# Calculated maximum atomic spin moment, formation energy and mean nearest-neighbour distance of crystals of three elements

For 10 crystals of three elements, the maximum atomic spin moment, formation energy and mean nearest-neighbour distance were calculated in VASP at the r2SCAN level and are listed in the table.

<table>
<tr><th>crystal</th><th>structure</th><th>max. spin moment of an atom (μB)</th><th>formation energy (eV/atom)</th><th>mean nearest-neighbour distance (Å)</th></tr>
<tr><td>SrMnPb2</td><td>I4/mmm</td><td>4.2</td><td>−0.2657</td><td>3.105</td></tr>
<tr><td>Co2NiPt12</td><td>I4/m</td><td>2.2</td><td>−0.0783</td><td>2.714</td></tr>
<tr><td>MgVS2</td><td>C2/m</td><td>2.5</td><td>−1.4371</td><td>2.551</td></tr>
<tr><td>AlCo5Si4</td><td>P4/mmm</td><td>0.9</td><td>−0.4473</td><td>2.369</td></tr>
<tr><td>In2Os2O7</td><td>Fd-3m</td><td>1.6</td><td>−1.3551</td><td>2.048</td></tr>
<tr><td>Na2VO3</td><td>Cmc2_1</td><td>1.0</td><td>−2.3510</td><td>1.949</td></tr>
<tr><td>TiGaO3</td><td>R3c</td><td>0.9</td><td>−2.5371</td><td>1.946</td></tr>
<tr><td>TiVO4</td><td>I-4m2</td><td>1.0</td><td>−2.9650</td><td>1.917</td></tr>
<tr><td>SrNi2O6</td><td>P-31m</td><td>0.2</td><td>−1.1886</td><td>1.906</td></tr>
<tr><td>HfVO4</td><td>Pc</td><td>1.0</td><td>−3.2579</td><td>1.895</td></tr>
</table>

The mean nearest-neighbour distance mostly follows the maximum atomic spin moment. A crystal whose maximum atomic spin moment is larger usually also has a larger mean nearest-neighbour distance. TiVO4 and AlCo5Si4 break the pattern. TiVO4 has the larger maximum atomic spin moment, 1.0 μB to 0.9 μB, but its mean nearest-neighbour distance is smaller, 1.917 Å to 2.369 Å. Likewise, HfVO4 has a larger maximum atomic spin moment than TiGaO3 (1.0 μB against 0.9 μB) but a mean nearest-neighbour distance that is smaller (1.895 Å against 1.946 Å). The 6 crystals that contain oxygen have a mean maximum atomic spin moment of 1.0 μB, the others one of 2.5 μB. Of all entries, SrMnPb2 reaches the largest maximum atomic spin moment with 4.2 μB, while SrNi2O6 stays at 0.2 μB, the smallest value listed.